# Notes on density and mean nearest-neighbour distance in crystals that contain tin

Table of density and mean nearest-neighbour distance, calculated with r2SCAN in GPAW, covering 15 crystals that contain tin. Unlike the other columns, the mean atomic mass follows from the formula alone.

```
crystal      structure  density (g/cm³)  mean atomic mass (u)  mean nearest-neighbour distance (Å)
GeSnTe2            R3m             6.16                   112                                 2.93
MnCu2SnTe4       I-42m             5.75                   101                                 2.63
BeCdSnPbAs4        I-4             6.04                    93                                 2.42
GeSn2Se3         P-3m1             5.99                    91                                 2.91
Ge5Sn             C2/m             5.39                    80                                 2.48
Zr2Ge2SnC        I-4m2             5.38                    76                                 2.41
MgSnSeS           Pmm2             4.45                    64                                 2.67
Si3Ge4Sn          Pmm2             4.45                    62                                 2.43
LiNi3Cu3Sn        Amm2             8.31                    62                                 2.51
Si2Sn            P-3m1             3.97                    58                                 2.46
Hf2GeSnO8           P2             8.29                    56                                 1.95
ZnCdSn2O6           R3             7.01                    51                                 2.05
TiGe2SnO6        Fm-3m             5.58                    41                                 2.10
Ge3SnO8           C2/m             6.45                    39                                 1.90
Si4GeSnC6           Cm             4.51                    31                                 1.91
```

The largest mean nearest-neighbour distance in the table is that of GeSnTe2 (2.93 Å), the smallest that of Ge3SnO8 (1.90 Å). On the whole, crystals with a higher mean atomic mass also have a larger mean nearest-neighbour distance, though not without exception. BeCdSnPbAs4 goes against this: its mean atomic mass is higher than that of MgSnSeS (93 u against 64 u), yet its mean nearest-neighbour distance of 2.42 Å is smaller than the 2.67 Å of MgSnSeS. Zr2Ge2SnC and Si2Sn also go against the trend. Zr2Ge2SnC has the higher mean atomic mass (76 u against 58 u), yet its mean nearest-neighbour distance is smaller (2.41 Å against 2.46 Å).